**Calculated effective electron mass and band gap of crystals of three elements**

The table lists the calculated effective electron mass and band gap of 8 crystals of three elements. All values were obtained with LDA in GPAW. The structures used here come from a prior relaxation with PBEsol.

\begin{tabular}{lrrr}
\hline
crystal & structure & electron mass (mₑ) & band gap (eV) \\
\hline
Mg2AsI & P3m1 & 0.139 & 0.558 \\
ZnSnO2 & Cm & 0.208 & 1.196 \\
GaBP2 & R3m & 0.312 & 0.304 \\
Ge2SnC3 & Cc & 0.315 & 1.424 \\
AlGaO3 & Pmn2\_1 & 0.389 & 2.466 \\
SrZnF4 & P4/mmm & 0.470 & 3.815 \\
LiYF4 & I4\_1/a & 0.609 & 7.819 \\
SrMgO4 & P2\_1/c & 1.198 & 2.572 \\
\hline
\end{tabular}

SrMgO4 shows the largest effective electron mass in the table, 1.198 mₑ. The smallest effective electron mass, 0.139 mₑ, belongs to Mg2AsI. Ordering the crystals by effective electron mass shows that the band gap is generally larger where the effective electron mass is larger. Compared with Mg2AsI, GaBP2 has a larger effective electron mass (0.312 mₑ against 0.139 mₑ) but a band gap that is smaller (0.304 eV against 0.558 eV). This pair runs against the tendency.